Calculated formation energy, density and volume per atom: crystals that contain oxygen

Here 14 crystals that contain oxygen are listed with formation energy, density and volume per atom. These values were calculated in MACE 0.3.16 with MACE-MPA-0. Not every crystal listed here is known to be makeable. Some exist only as calculated structures.

```
crystal    structure  formation energy (eV/atom)  density (g/cm³)  volume per atom (Å³)
ZrHfO4          Cmmm                       -3.59            7.084                 13.04
HfGeSn2O8       P2/m                       -2.24            7.170                 11.90
NaGaO2        P4/mmm                       -1.49            5.017                 10.32
Ti3O            P312                       -1.46            4.889                 13.55
Cd6B2C3O3       Pmm2                        0.01            6.190                 14.95
Sc2ZrPbO6        R32                       -2.93            6.115                 13.15
SiO2          P6_422                       -2.97            2.378                 13.98
SnSiO4          Pmma                       -2.11            2.575                 22.65
Y2Ti2O7        Fd-3m                       -3.48            4.846                 12.01
KHf2BiO6       Fm-3m                       -2.71            8.301                 14.02
HfTiGe2O6       I4mm                       -2.39            5.721                 13.57
Sr2ZrHfO6       Pmma                       -3.48            6.335                 14.18
Nd2HgSnO6     P4/mmm                       -1.83            7.892                 14.81
Cu2SO5          C2/m                       -1.09            3.972                 12.50
```

Across this table, knowing the volume per atom of a crystal says little about its formation energy. The mean volume per atom is 16.45 Å³ for crystals that contain tin. There are 3 of them. The remaining crystals average 13.21 Å³. For Cd6B2C3O3 the volume per atom is 14.95 Å³, close to the 14.81 Å³ of Nd2HgSnO6. The formation energy of Cd6B2C3O3, 0.01 eV/atom, differs clearly from the -1.83 eV/atom of Nd2HgSnO6.